The minimum optical phonon frequency, maximum zone-centre phonon frequency without LO shift, shear modulus and Debye temperature of crystals of three elements

Listed below are 9 crystals of three elements with their minimum optical phonon frequency, maximum zone-centre phonon frequency without LO shift, shear modulus and Debye temperature, each worked out in UPET 0.3.1 with PET-OMat-S.

| crystal | min. optical phonon at Γ (cm⁻¹) | max. phonon at Γ, no LO shift (cm⁻¹) | shear modulus (GPa) | elastic Debye temperature (K) |
|---|---|---|---|---|
| Cd4HgTe5 (Imm2) | 22.35 | 143 | 12.8 | 148.95 |
| Lu2Pd2Sn (P4/mbm) | 52.76 | 170 | 36.8 | 223.44 |
| Cu5RhMo2 (Amm2) | 60.38 | 242 | 44.2 | 304.75 |
| Hg7SeS6 (Imm2) | 20.18 | 256 | 16.7 | 168.26 |
| Co4Ni5Cu3 (Pmm2) | 101.66 | 275 | 76.4 | 435.64 |
| ZrSnS4 (P-4m2) | 33.74 | 317 | 23.5 | 281.49 |
| Nb2AsP (Imm2) | 154.65 | 358 | 95.3 | 471.50 |
| YMn2Al3 (P6/mmm) | 84.90 | 364 | 53.7 | 443.72 |
| TaRuN2 (P-3m1) | −66.30 | 570 | 98.7 | 432.83 |

No crystal here goes above the minimum optical phonon frequency of Nb2AsP, which is 154.65 cm⁻¹, or below that of TaRuN2, which is −66.30 cm⁻¹. The Debye temperature and the minimum optical phonon frequency mostly go up together in this table: a higher Debye temperature usually comes with a higher minimum optical phonon frequency.

Not every crystal fits, though. TaRuN2 has a higher Debye temperature than Lu2Pd2Sn (432.83 K against 223.44 K), yet a lower minimum optical phonon frequency (−66.30 cm⁻¹ against 52.76 cm⁻¹). With Debye temperature values of 435.64 K and 432.83 K, Co4Ni5Cu3 and TaRuN2 are hard to tell apart, but their minimum optical phonon frequency of 101.66 cm⁻¹ and −66.30 cm⁻¹ sets them clearly apart. A quick reminder about the phonon frequencies listed here: a negative entry marks an imaginary frequency, and that tells us the structure is not stable in this form.